The table below gives the refractive index, volume per atom and lattice parameter c of 6 crystals of space group Pmc2_1 that contain nitrogen, all calculated with PBEsol in the unnamed plane-wave code.

```
crystal  long-wavelength refractive index  volume per atom (Å³)  c (Å)
CaAlNO                                2.1                 13.23  5.121
AlCdNO                                2.3                 12.71  5.296
ZnAlNO                                2.1                 11.03  5.096
GaAlN2                                2.3                 10.92  5.097
ScBN2                                 2.7                  9.49  4.511
AlBN2                                 2.2                  8.04  4.555
```

On the whole, the volume per atom is larger where the lattice parameter c is larger. One exception is AlCdNO: its lattice parameter c of 5.296 Å is larger than the 5.121 Å of CaAlNO, but its volume per atom, 12.71 Å³, is smaller than that of CaAlNO, 13.23 Å³.